## Volume per atom, band gap and density of crystals that contain cadmium: calculated values

The table lists the calculated volume per atom, band gap and density of 15 crystals that contain cadmium, obtained at the LDA level with Quantum ESPRESSO. As is typical for LDA, the calculated band gaps tended to fall below measured values. The volumes from LDA are usually a little smaller than measured, so the densities here were likely slightly too high.

```
crystal      structure  volume per atom (Å³)  band gap (eV)  density (g/cm³)
CdSe         rock salt                 21.43            0.0              7.4
BaCd2Sb2         P-3m1                 30.28            0.0              6.6
ZnCdO2          P4/mmm                 11.17            0.0              7.8
CdSiN2             R3m                 11.74            0.0              6.0
Cd5Te4S            R3m                 31.20            0.2              5.9
CdAs2           I4_122                 23.87            0.2              6.1
CdCu2SiTe4       I-42m                 26.66            0.4              6.1
MgCdO2          P4/mmm                 11.20            0.4              6.3
CdAsP       I2_12_12_1                 22.39            0.5              5.4
CdPb2S3          P-3m1                 22.79            0.5              7.6
CdPbTe2           P3m1                 38.08            0.5              6.3
CdP2            I4_122                 21.02            0.7              4.6
MgCd2Te2Se        P3m1                 30.57            0.8              5.3
MgCdSe2          P-4m2                 26.23            1.4              4.7
VCd2AsO7            Cm                 13.43            2.9              5.2
```

No clear link between the band gap and the volume per atom emerged from these values. At one end of the range was CdPbTe2, with a volume per atom of 38.08 Å³. At the other was ZnCdO2, with 11.17 Å³. Among the 3 crystals that contain oxygen, the volume per atom averaged 11.93 Å³, against 25.52 Å³ among the rest.